Table of surface energy and work function for films with (001) faces

The values in the table are computed ones: the surface energy and work function of 11 films with (001) faces, from PBEsol runs in GPAW.

| crystal | crystal structure | film | surface energy (J/m²) | work function (eV) |
|---|---|---|---|---|
| W(001) | Pm-3n | 3.1 Å | 3.670 | 4.4 |
| TiTa2Si6(001) | C222 | 19.7 Å | 2.641 | 4.2 |
| ZrNi(001) | Cmcm | 10.1 Å | 2.112 | 4.0 |
| NiPdGe(001) | P4/nmm | 6.2 Å | 1.274 | 4.5 |
| Ni3Pt2(001) | C2/m | 4.1 Å | 2.514 | 5.0 |
| Co(001) | fcc | 15.7 Å | 2.959 | 4.8 |
| ZrGe2(001) | Cmcm | 3.8 Å | 1.481 | 4.3 |
| Hf2TiN3(001) | Immm | 4.7 Å | 3.197 | 3.7 |
| Rh(001) | fcc | 9.5 Å | 2.750 | 5.2 |
| WSi2(001) | I4/mmm | 15.6 Å | 2.812 | 4.5 |
| VNi2(001) | Immm | 18.8 Å | 3.072 | 5.0 |

Among these crystals, Hf2TiN3(001) has the smallest work function, 3.7 eV, while Rh(001) has the largest work function, 5.2 eV. We looked for a trend between the surface energy and the work function here and found none worth stating.